**Point defects in crystals that contain palladium: density of states near the Fermi level, distance to the site's neighbours and change in volume per atom**

Listed below are the density of states near the Fermi level, distance to the site's neighbours and change in volume per atom of 8 point defects in crystals that contain palladium. All values were obtained from r2SCAN calculations in the unnamed plane-wave code.

<table>
<tr><th>crystal</th><th>crystal structure</th><th>defect</th><th>DOS within 0.4 eV of the Fermi level (states/eV per atom)</th><th>mean distance to neighbours (Å)</th><th>change in volume (%)</th></tr>
<tr><td>In3Pd2</td><td>P-3m1</td><td>11.1% Pb</td><td>0.280</td><td>2.832</td><td>2.195</td></tr>
<tr><td>LuInPd</td><td>P-62m</td><td>16.7% Sn</td><td>0.481</td><td>2.770</td><td>−0.252</td></tr>
<tr><td>V3Pd</td><td>Pm-3n</td><td>8.33% Mo</td><td>1.245</td><td>2.798</td><td>1.173</td></tr>
<tr><td>Ti2Pd</td><td>I4/mmm</td><td>Au-doped, cell of 27 atoms</td><td>0.714</td><td>2.759</td><td>0.697</td></tr>
<tr><td>Pd2Si</td><td>P-62m</td><td>16.7% Ge</td><td>0.219</td><td>2.653</td><td>1.260</td></tr>
<tr><td>Ga3Pd7</td><td>C2/m</td><td>7.14% In</td><td>0.309</td><td>2.855</td><td>1.783</td></tr>
<tr><td>PdSe2</td><td>Pa-3</td><td>12.5% Sb</td><td>0.515</td><td>2.622</td><td>2.125</td></tr>
<tr><td>PdPtSi2</td><td>P2_1/m</td><td>12.5% Ge, −3% biaxial strain in the (010) plane</td><td>0.220</td><td>2.636</td><td>0.921</td></tr>
</table>

In this set of crystals, the change in volume per atom does not follow the density of states near the Fermi level in any clear way.